Maximum shift of a host atom and maximum gap near the Fermi level of lithium interstitials

This section looks at 17 lithium interstitials. For each of them, the maximum shift of a host atom and maximum gap near the Fermi level were calculated with PBEsol, using Quantum ESPRESSO.

```
crystal   crystal structure                                                                       defect  max. shift of a host atom (Å)  max. gap near the Fermi level (eV)
BeSe            zinc blende                                            Li interstitial, cell of 55 atoms                           0.12                                 2.5
GaAlSb2                  Pm                                            Li interstitial, cell of 25 atoms                           0.11                                 0.4
Si3N4                P6_3/m                                            Li interstitial, cell of 43 atoms                           0.07                                 4.1
LiF               rock salt                                            Li interstitial, cell of 33 atoms                           0.62                                 7.5
MgZnO2                 R-3m  Li interstitial, +2.4% biaxial strain in the (0001) plane, cell of 29 atoms                           0.34                                 2.4
SiC                wurtzite                                            Li interstitial, cell of 37 atoms                           0.10                                 2.1
GaAlN2                P-4m2                                            Li interstitial, cell of 33 atoms                           0.11                                 2.8
GaN             zinc blende                                            Li interstitial, cell of 33 atoms                           0.10                                 1.7
LaIO                 P4/nmm                                            Li interstitial, cell of 25 atoms                           0.07                                 3.4
BN                 wurtzite  Li interstitial, +1.5% biaxial strain in the (0001) plane, cell of 37 atoms                           0.11                                 4.7
Si2GeN4                  Cc                                            Li interstitial, cell of 29 atoms                           0.23                                 3.1
InAlN2                 R-3m  Li interstitial, −0.5% biaxial strain in the (0001) plane, cell of 29 atoms                           0.25                                 1.9
Li4AgF5                C2/m                                            Li interstitial, cell of 31 atoms                           0.71                                 2.4
Si3Ge3N8                P-6                                            Li interstitial, cell of 29 atoms                           0.22                                 3.0
BaLiF3     cubic perovskite                                            Li interstitial, cell of 41 atoms                           0.60                                 6.6
Si2Ge                  P3m1                                            Li interstitial, cell of 25 atoms                           0.10                                 0.5
SiO2                     C2                                            Li interstitial, cell of 25 atoms                           0.17                                 5.3
```

If the table is split, the 3 crystals that contain fluorine give a mean maximum shift of a host atom of 0.64 Å, and the remaining crystals give 0.15 Å. Knowing the maximum shift of a host atom of a crystal here does not say much about its maximum gap near the Fermi level.